Below are 17 crystals that contain tin with their elastic constant C13, density and transverse speed of sound, each calculated with PBEsol using VASP.

```
crystal     structure  C13 (GPa)  density (g/cm³)  transverse speed of sound (km/s)
CoAg2Sn2        P-6m2         71             9.29                               2.2
CdAuSn2         P-3m1         44             9.28                               1.4
CoCuSn2         P-3m1         83             8.65                               2.3
SnPbTe2          R-3m         35             7.47                               2.0
MgHfZnSnO6         R3        114             7.09                               3.5
Ti2SnPbO6        P4mm         66             6.63                               2.4
Sc2SnPbO6          R3         95             6.55                               3.0
Cd2SnSe2S        I4mm         37             6.47                               2.0
ZrHfSn2O8       P-4m2        134             6.28                               2.6
SnSiO4        P-42_1m        160             5.88                               4.7
TiSnO3           P4mm         61             5.51                               2.6
GeSn2S3         P-3m1         50             5.09                               2.7
Ge2SnS3          P3m1         36             4.81                               2.4
CsSnI2Br       P4/mmm          6             4.42                               1.4
KSnSb          P6_3mc         14             4.31                               1.8
Si3Sn            R-3m         38             3.62                               3.5
GeSnS4            I-4         19             3.48                               1.7
```

Of all the crystals listed, SnSiO4 has the highest elastic constant C13 (160 GPa) and CsSnI2Br the lowest (6 GPa). The elastic constant C13 and the transverse speed of sound tend to move in the same direction here, so crystals with a higher elastic constant C13 generally have a higher transverse speed of sound. One exception is CoCuSn2, with an elastic constant C13 of 83 GPa and a transverse speed of sound of 2.3 km/s, compared with Si3Sn, with an elastic constant C13 of 38 GPa and a transverse speed of sound of 3.5 km/s. Its elastic constant C13 is higher, but its transverse speed of sound is lower. If we split the table, the 6 crystals that contain oxygen come to a mean elastic constant C13 of 105 GPa, compared with 39 GPa for the remaining ones.